**Table: densities of states near the Fermi level for crystals of space group P-6m2**

Runs with r2SCAN+rVV10 in VASP give the densities of states near the Fermi level of 11 crystals of space group P-6m2 shown below. A prior relaxation with rev-vdW-DF2 supplies the structures used here. The calculations do not produce the mean atomic mass. The formula determines it.

\begin{tabular}{lrr}
\hline
crystal & DOS within 0.2 eV of the Fermi level (states/eV per atom) & mean atomic mass (u) \\
\hline
Ga2BiI & 0.23 & 119 \\
NbMoTe4 & 0.51 & 117 \\
WPI & 0.65 & 114 \\
VCoTe4 & 0.49 & 103 \\
WAsF & 0.81 & 93 \\
CrWP2I2 & 0.64 & 92 \\
RuPI & 1.11 & 86 \\
MoPI & 0.54 & 85 \\
NbWP2Br2 & 0.69 & 83 \\
CrPI & 0.61 & 70 \\
NiBN2 & 0.42 & 24 \\
\hline
\end{tabular}

Of all entries, Ga2BiI shows the lowest density of states near the Fermi level, 0.23 states/eV per atom, and RuPI the highest density of states near the Fermi level, 1.11 states/eV per atom. The table shows no consistent connection between density of states near the Fermi level and mean atomic mass. The mean density of states near the Fermi level is 0.71 states/eV per atom for the 6 crystals that contain phosphorus and 0.49 states/eV per atom for all others. The density of states near the Fermi level follows no single direction through the series CrPI 0.61 states/eV per atom, MoPI 0.54 states/eV per atom, WPI 0.65 states/eV per atom.